Table of layer spacing, band gap, energy above the bulk and mean nearest-neighbour distance, sheets that contain sulfur

For 6 sheets that contain sulfur, the layer spacing, band gap, energy above the bulk and mean nearest-neighbour distance were calculated with r2SCAN+D4 in the unnamed plane-wave code. The values are given below.

```
crystal         form  layer spacing (Å)  band gap (eV)  energy above the bulk (J/m²)  mean nearest-neighbour distance (Å)
Bi4SeS5     2 layers             9.5331          1.000                          0.24                                 2.78
In6Te2Se3S  2 layers             8.7099          1.438                          0.20                                 2.64
In2SeS      2 layers             8.1760          1.658                          0.21                                 2.58
Cu2SO4      3 layers             3.6332          1.790                          0.57                                 1.59
GaInS2      2 layers             8.0539          1.856                          0.24                                 2.43
InS         2 layers             4.5006          2.334                          0.41                                 2.54
```

The band gap of InS, 2.334 eV, is the largest band gap in the table. At the other end stands Bi4SeS5 with 1.000 eV. The band gap and the layer spacing tend to move in opposite directions. Against the tendency, the layer spacing of GaInS2 is larger than that of Cu2SO4 (8.0539 Å against 3.6332 Å), although GaInS2 has the larger band gap (1.856 eV against 1.790 eV). A mean band gap of 1.365 eV is found for the 3 crystals that contain selenium, against 1.993 eV for the rest.